**Films that contain iron: mean nearest-neighbour distance, density of states near the Fermi level and net spin moment per atom**

The values of mean nearest-neighbour distance, density of states near the Fermi level and net spin moment per atom in this table are calculated, not measured. They come from PBE runs in GPAW for 13 films that contain iron.

```
crystal         crystal structure                     film  mean nearest-neighbour distance (Å)  DOS within 0.2 eV of the Fermi level (states/eV per atom)  net moment per atom (μB)
MnFeTe2(10-10)              P-3m1                    3.6 Å                                 2.67                                                      0.922                     1.593
FeRu(110)               CsCl type                    8.4 Å                                 2.53                                                      1.505                     1.472
FeCo2(0001)                 P-3m1                   12.3 Å                                 2.50                                                      1.267                     1.959
AlFe(110)               CsCl type                   16.3 Å                                 2.48                                                      1.036                     0.531
Fe3Ni5Cu2(110)                  –   9 Å, Cu at the surface                                 2.48                                                      0.846                     1.155
Al5Fe2Ni7(110)                  –  14 Å, Fe at the surface                                 2.48                                                      0.655                     0.524
Fe3Co(010)                   Cmmm                    6.0 Å                                 2.44                                                      0.918                     2.436
Fe2Ni(10-10)                P-3m1                   14.0 Å                                 2.42                                                      1.093                     2.017
FeCo(100)                    C2/m                    4.2 Å                                 2.41                                                      1.590                     2.338
Fe2SiGe(100)                 P2_1                   13.7 Å                                 2.35                                                      0.912                     0.586
FeSi(10-10)                     –   7 Å, Si at the surface                                 2.33                                                      0.903                     0.490
FeCoB2(100)                Pmn2_1                    4.5 Å                                 1.94                                                      0.656                     0.377
FeCoN(100)                 Pmn2_1                    5.6 Å                                 1.84                                                      1.092                     0.807
```

The density of states near the Fermi level and the net spin moment per atom tend to rise together. Some crystals do not follow this. FeRu(110) has a higher density of states near the Fermi level than Fe3Co(010), at 1.505 states/eV per atom against 0.918 states/eV per atom. Yet its net spin moment per atom is smaller, at 1.472 μB against 2.436 μB. Likewise, AlFe(110) has a higher density of states near the Fermi level than Fe3Ni5Cu2(110), at 1.036 states/eV per atom compared with 0.846 states/eV per atom. Its net spin moment per atom of 0.531 μB is nevertheless smaller than the 1.155 μB of Fe3Ni5Cu2(110). The largest net spin moment per atom here is 2.436 μB, for Fe3Co(010). The smallest is 0.377 μB, for FeCoB2(100). MnFeTe2(10-10) and Fe3Co(010) match closely in density of states near the Fermi level (0.922 states/eV per atom, 0.918 states/eV per atom). Their net spin moment per atom values of 1.593 μB and 2.436 μB do not.